For this report I calculated the formation energy and Young's modulus of 13 crystals that contain oxygen with SevenNet-l3i5+D3(BJ), using SevenNet, and the results are collected in the table.

| crystal | structure | formation energy (eV/atom) | Young's modulus (GPa) |
|---|---|---|---|
| YInH6O6 | P-6 | -1.562 | 24 |
| Mg6Zn4CdHgO12 | P1 | -1.920 | 94 |
| SiSn3O8 | C2/m | -1.926 | 263 |
| Si2GeSnO8 | P2/m | -2.150 | 356 |
| Mg3Zn2O5 | R-3m | -2.246 | 219 |
| Si3CO8 | C2 | -2.305 | 96 |
| HfSiSn2O8 | Cmm2 | -2.374 | 274 |
| Si3GeO8 | P2/m | -2.465 | 429 |
| Zr2GeO6 | P-3m1 | -2.588 | 180 |
| Hf2SiSnO8 | P-1 | -2.818 | 270 |
| Ba2SrNb2O8 | R-3m | -2.862 | 40 |
| ZrHfSiGeO8 | I-4m2 | -2.904 | 233 |
| BaNaHfNbO6 | F-43m | -2.950 | 244 |

At the top of the range for Young's modulus is Si3GeO8 with 429 GPa, and at the bottom is YInH6O6 with 24 GPa. As far as this table shows, the formation energy does not follow the Young's modulus in any obvious way.